Crystals that contain strontium, mean nearest-neighbour distance, density, formation energy and maximum zone-centre phonon frequency without LO shift from calculation

For 15 crystals that contain strontium, mean nearest-neighbour distance, density, formation energy and maximum zone-centre phonon frequency without LO shift were computed at the MACE-MPA-0 level using MACE and are summarized in the table.

| crystal | mean nearest-neighbour distance (Å) | density (g/cm³) | formation energy (eV/atom) | max. phonon at Γ, no LO shift (cm⁻¹) |
|---|---|---|---|---|
| SrAg4SnO4 (C2) | 2.15 | 6.285 | −0.9851 | 439.2 |
| SrZr2SnO6 (Amm2) | 2.12 | 5.353 | −2.9569 | 726.3 |
| Sr2TiSnO6 (P4/mmm) | 2.15 | 5.588 | −2.8064 | 747.2 |
| SrSnCO (P3m1) | 2.20 | 5.031 | −0.7432 | 461.9 |
| Sr2Hg2TeC (P-6) | 2.93 | 7.334 | −0.0803 | 274.2 |
| SrPbBi4O8 (Amm2) | 2.33 | 8.547 | −1.5266 | 482.6 |
| SrTa2PbO6 (P4/mmm) | 2.19 | 9.247 | −2.6348 | 556.6 |
| SrSc2NbO6 (Pmc2_1) | 2.13 | 4.965 | −3.1459 | 636.0 |
| SrTiNi2Sb2 (R3m) | 2.57 | 6.335 | −0.6198 | 238.1 |
| BaSrZr2O6 (Imm2) | 2.23 | 5.603 | −3.3823 | 741.1 |
| Sr2GaAgO4 (P4/mmm) | 2.16 | 5.427 | −2.1081 | 638.6 |
| SrZnRuO4 (I4mm) | 1.99 | 5.711 | −1.5079 | 709.5 |
| SrHfO3 (cubic perovskite) | 2.24 | 7.348 | −3.5229 | 569.4 |
| BaSrCaMgGe2O8 (P3m1) | 1.94 | 4.750 | −2.5979 | 793.9 |
| NaSr2ClO6 (Fm-3m) | 1.96 | 4.503 | −1.2052 | 635.0 |

In most cases the mean nearest-neighbour distance is larger where the density is higher. Compared with SrSnCO, SrZnRuO4 has a higher density (5.711 g/cm³ against 5.031 g/cm³), while its mean nearest-neighbour distance is smaller (1.99 Å against 2.20 Å). A further deviation occurs for SrTa2PbO6 and SrTiNi2Sb2. With density values of 9.247 g/cm³ and 6.335 g/cm³, SrTa2PbO6 has the higher density, yet its mean nearest-neighbour distance (2.19 Å) is smaller than that of SrTiNi2Sb2 (2.57 Å). The density ranges from 4.503 g/cm³ for NaSr2ClO6 to 9.247 g/cm³ for SrTa2PbO6.